Listed are 9 crystals of four elements together with their elastic constant C11, elastic constant C12, transverse speed of sound and heat capacity at 300 K. The values were calculated in UPET with PET-OMAD-S.

\begin{tabular}{lrrrrr}
\hline
crystal & structure & C11 (GPa) & C12 (GPa) & transverse speed of sound (km/s) & isobaric heat capacity at 300 K (J/(K·mol of atoms)) \\
\hline
Ti2TaC2N & P-3m1 & 479.75 & 147 & 4.4 & 18.0 \\
YNi2B2C & I4/mmm & 328.76 & 127 & 3.7 & 18.9 \\
ZrNiRuSi2 & I-4m2 & 255.64 & 148 & 3.5 & 22.0 \\
CaGaSiH & P3m1 & 140.05 & 44 & 3.3 & 19.3 \\
CaCdC2O6 & R-3 & 168.13 & 81 & 2.9 & 16.3 \\
AlGa2SbP2 & P3m1 & 118.84 & 46 & 2.9 & 22.3 \\
Li2ZnSnS4 & I-42m & 63.00 & 43 & 2.4 & 22.0 \\
LiMgPtSn & F-43m & 110.91 & 80 & 2.1 & 23.5 \\
Rb2HgSnTe4 & I-42m & 28.30 & 9 & 1.2 & 25.5 \\
\hline
\end{tabular}

For most pairs of crystals in the table, the one with the higher elastic constant C11 also has the higher transverse speed of sound. The tendency does not hold for CaCdC2O6 and CaGaSiH. With an elastic constant C11 of 168.13 GPa, CaCdC2O6 exceeds CaGaSiH (140.05 GPa) in this respect, but its transverse speed of sound of 2.9 km/s is lower than that of CaGaSiH, which is 3.3 km/s. Separating the 3 crystals that contain tin from the others gives mean transverse speed of sound values of 1.9 km/s and 3.5 km/s respectively. Of all entries, the transverse speed of sound is highest for Ti2TaC2N and lowest for Rb2HgSnTe4, the values being 4.4 km/s and 1.2 km/s respectively.